Results for crystals of space group P2/c: minimum direct gap and volume per atom

The following table holds the minimum direct gap and volume per atom of 17 crystals of space group P2/c. All values come from calculations with r2SCAN in VASP.

```json
[
  {"crystal": "ScNbO4", "minimum direct gap (eV)": 4.03, "volume per atom (Å³)": 11.7},
  {"crystal": "AlAgW2O8", "minimum direct gap (eV)": 2.48, "volume per atom (Å³)": 11.5},
  {"crystal": "NbInO4", "minimum direct gap (eV)": 3.87, "volume per atom (Å³)": 12.1},
  {"crystal": "TaBi2PO8", "minimum direct gap (eV)": 4.44, "volume per atom (Å³)": 14.4},
  {"crystal": "ScTaO4", "minimum direct gap (eV)": 4.61, "volume per atom (Å³)": 11.7},
  {"crystal": "TaBi2AsO8", "minimum direct gap (eV)": 4.08, "volume per atom (Å³)": 15.0},
  {"crystal": "TaInO4", "minimum direct gap (eV)": 4.40, "volume per atom (Å³)": 12.2},
  {"crystal": "NbGaO4", "minimum direct gap (eV)": 3.70, "volume per atom (Å³)": 10.6},
  {"crystal": "NbAlO4", "minimum direct gap (eV)": 3.83, "volume per atom (Å³)": 10.0},
  {"crystal": "SiGeO4", "minimum direct gap (eV)": 4.20, "volume per atom (Å³)": 8.4},
  {"crystal": "LuNbO4", "minimum direct gap (eV)": 4.07, "volume per atom (Å³)": 11.8},
  {"crystal": "TaNbBi2O8", "minimum direct gap (eV)": 3.76, "volume per atom (Å³)": 15.7},
  {"crystal": "TaVBi2O8", "minimum direct gap (eV)": 2.93, "volume per atom (Å³)": 15.1},
  {"crystal": "LiAuTe4", "minimum direct gap (eV)": 0.83, "volume per atom (Å³)": 29.9},
  {"crystal": "WGeO4", "minimum direct gap (eV)": 2.38, "volume per atom (Å³)": 14.0},
  {"crystal": "AlAgMo2O8", "minimum direct gap (eV)": 2.07, "volume per atom (Å³)": 11.4},
  {"crystal": "LaTaO4", "minimum direct gap (eV)": 4.66, "volume per atom (Å³)": 13.8}
]
```

For these crystals, knowing the minimum direct gap tells us little about the volume per atom. The minimum direct gap changes direction within the series NbAlO4 3.83 eV, NbGaO4 3.70 eV, NbInO4 3.87 eV, in which one element descends its group.